### Computed volume per atom and density of states near the Fermi level for crystals that contain nickel

The table holds 8 crystals that contain nickel with their volume per atom and density of states near the Fermi level, all calculated with LDA using GPAW 26.7.0.

| crystal | volume per atom (Å³) | DOS within 0.2 eV of the Fermi level (states/eV per atom) |
|---|---|---|
| NiIrRu2 (P-6m2) | 12.621 | 1.0 |
| Co2NiSn2 (P3m1) | 14.463 | 0.9 |
| VGaNi2 (Heusler) | 11.409 | 0.9 |
| HfNi (Cmcm) | 15.228 | 0.6 |
| TiAl3Ni2 (P-3m1) | 12.922 | 0.5 |
| HfNi2Si2 (I4/mmm) | 12.936 | 0.5 |
| NiB (Pnma) | 7.650 | 0.4 |
| NiPtGe2 (Pmc2_1) | 14.269 | 0.3 |

I get the lowest density of states near the Fermi level for NiPtGe2 (0.3 states/eV per atom) and the highest density of states near the Fermi level for NiIrRu2 (1.0 states/eV per atom). There is no clear trend linking the density of states near the Fermi level to the volume per atom across these rows.